Values of work function and density of states near the Fermi level for films that contain carbon

Calculations with WC, performed in GPAW, provide the work function and density of states near the Fermi level of the 11 films that contain carbon shown below. The crystal structures were relaxed beforehand with PBEsol.

```
crystal,crystal structure,film,work function (eV),DOS within 0.2 eV of the Fermi level (states/eV per atom)
Y2C(10-11),–,"9 Å, Y at the surface",2.652,1.034
Y4Sc2C3(10-11),–,"9 Å, Sc at the surface",2.741,0.983
TaNbC2(110),P4/mmm,11.1 Å,3.682,0.352
TaVC2(110),P4/mmm,6.5 Å,3.834,0.635
ZrWC2(11-20),P-6m2,9.3 Å,3.853,0.533
Ta10B3P5C2(11-20),–,"8 Å, C at the surface",4.267,0.535
Co10B3C2(101),–,"8 Å, C at the surface",4.618,1.168
Si3C(11-20),R3m,9.9 Å,4.718,0.299
IrCS4(010),P2_1/c,8.5 Å,4.819,0.322
Si7C(010),Cm,9.1 Å,4.866,0.287
LiC6(10-10),P6/mmm,11.2 Å,5.550,0.281
```

Across the table, the density of states near the Fermi level is usually lower where the work function is larger. Against this tendency, the density of states near the Fermi level of Co10B3C2(101) is higher than that of TaNbC2(110), 1.168 states/eV per atom as opposed to 0.352 states/eV per atom, even though Co10B3C2(101) has the larger work function of the two (4.618 eV as opposed to 3.682 eV).